# Crystals of space group P-3m1 that contain sulfur: minimum direct gap and lattice parameter a

For 15 crystals of space group P-3m1 that contain sulfur we calculated the minimum direct gap and lattice parameter a with rev-vdW-DF2, using VASP. The results are collected in the table below.

```
crystal      minimum direct gap (eV)  a (Å)
ZnHgS2                         0.452   4.16
Mg2In2Te2S3                    1.259   4.07
Mg2Ga2Te2S3                    1.765   3.96
In2GeBi2S7                     0.921   3.92
Ge2Sb2S5                       0.379   3.87
Sc2GeSb2S7                     0.763   3.81
ZrSn3Se4S4                     0.873   3.76
Sc2Ge2S5                       0.944   3.76
TiSn3Se4S4                     0.241   3.71
ZrSn2S6                        1.437   3.68
Al2SeS2                        0.351   3.67
HfSnS4                         1.560   3.65
ZrPtS4                         1.027   3.60
Hf2TiS6                        0.448   3.55
HfTiS4                         0.423   3.51
```

At 1.765 eV, the minimum direct gap of Mg2Ga2Te2S3 is the largest in the set. The smallest value, 0.241 eV, belongs to TiSn3Se4S4. The data show no consistent trend linking the minimum direct gap to the lattice parameter a. The 3 crystals that contain titanium have a mean minimum direct gap of 0.371 eV, compared with 0.978 eV for the remainder. With lattice parameters a of 3.68 Å and 3.67 Å, ZrSn2S6 and Al2SeS2 are nearly matched, but the minimum direct gap of ZrSn2S6 is 1.437 eV and that of Al2SeS2 is 0.351 eV. These calculations cannot establish whether every crystal considered here can actually be synthesised. Some are known only as hypothetical structures.